## Computed densities of states near the Fermi level for crystals that contain phosphorus

Using PBEsol in CP2K 2026.2, we calculated the densities of states near the Fermi level of 10 crystals that contain phosphorus, and the results are listed below. For the record, r2SCAN was used to relax the crystal structures before these values were calculated. The column for mean atomic mass is taken from the formula of each crystal, not from the calculations.

```
crystal    structure  DOS within 0.2 eV of the Fermi level (states/eV per atom)  mean atomic mass (u)
La5As4P         Immm                                                       0.12                 102.5
ScP         P6_3/mmc                                                       0.15                  38.0
Ta2NbP3        P-62m                                                       0.18                  91.3
ZrP         P6_3/mmc                                                       0.29                  61.1
CrWPO         P4/nmm                                                       0.34                  70.7
TaNbMo2P4       Pmm2                                                       0.37                  73.7
Mg3Cu3P4       P-43m                                                       0.45                  38.7
NbWAs2P2          Cm                                                       0.46                  81.4
Ta2CrMoP4       P3m1                                                       0.54                  79.2
CoPtAsP         Pmm2                                                       0.62                  90.0
```

The highest density of states near the Fermi level in the table belongs to CoPtAsP (0.62 states/eV per atom). The lowest density of states near the Fermi level belongs to La5As4P (0.12 states/eV per atom). For these crystals, density of states near the Fermi level and mean atomic mass do not follow each other in any clear way.